Below are 6 crystals of three elements with their phonon-limited resistivity at 300 K and mean nearest-neighbour distance, as calculated using the unnamed code with PBEsol.

| crystal | structure | resistivity from phonons at 300 K (μΩ cm) | mean nearest-neighbour distance (Å) |
|---|---|---|---|
| InCuPd2 | P4/mmm | 6.79 | 2.731 |
| AuRhSn2 | P-3m1 | 11.54 | 2.698 |
| Cu2RhIr | P3m1 | 12.26 | 2.568 |
| TiCo6W | P-6m2 | 13.08 | 2.439 |
| Ti2CN | P-6m2 | 18.08 | 2.033 |
| TaAl6W | Cmmm | 48.22 | 2.693 |

At the top of the mean nearest-neighbour distance range sits InCuPd2 with 2.731 Å. At the bottom is Ti2CN with 2.033 Å. Phonon-limited resistivity at 300 K and mean nearest-neighbour distance tend to move in opposite directions here, with some exceptions. Compare TaAl6W with TiCo6W. The phonon-limited resistivity at 300 K of TaAl6W is higher (48.22 μΩ cm against 13.08 μΩ cm), yet its mean nearest-neighbour distance (2.693 Å) is larger than that of TiCo6W (2.439 Å).